### Computed volume per atom and shear modulus of crystals of three elements

The table holds calculated volume per atom and shear modulus. It covers 17 crystals of three elements. The method is PET-MAD-S 1.6, and the program is UPET 0.3.1.

```
crystal            volume per atom (Å³)  shear modulus (GPa)
Ti6NbN7 (R-3m)                     9.71               145.41
Ti3Mo5N8 (Pmm2)                    9.93               171.50
Sc2AlN3 (P-3m1)                   10.26               163.79
Ta2NbN3 (Imm2)                    10.78               216.19
HfTa3C4 (Pmmm)                    11.39               143.99
ZrHf5N6 (P2/m)                    11.72               130.66
ScHfB2 (Pmc2_1)                   13.12               100.80
AlGaRh2 (R-3m)                    13.34                87.46
TiCuRu2 (P4/mmm)                  13.70                56.57
NbWSi4 (P2_1/m)                   13.89               158.83
LuY3N4 (Pm-3m)                    14.40               127.22
Al3Ga3Cu2 (P-4m2)                 14.76                20.17
Zr2RuC (P6_3/mmc)                 15.65                87.61
Zr3TeS2 (R32)                     20.18                77.27
Y3InP4 (Pm-3m)                    22.73                44.11
GaAlAs2 (R3m)                     22.87                40.19
CsSnAs (P6_3mc)                   36.13                14.38
```

The shear moduli mostly run against the volumes per atom. A crystal with a larger volume per atom usually has a lower shear modulus. Ta2NbN3 and Ti6NbN7 are one exception to this. The volume per atom of Ta2NbN3 is larger (10.78 Å³ against 9.71 Å³). Its shear modulus is higher (216.19 GPa against 145.41 GPa). The volume per atom ranges from 9.71 Å³ for Ti6NbN7 to 36.13 Å³ for CsSnAs.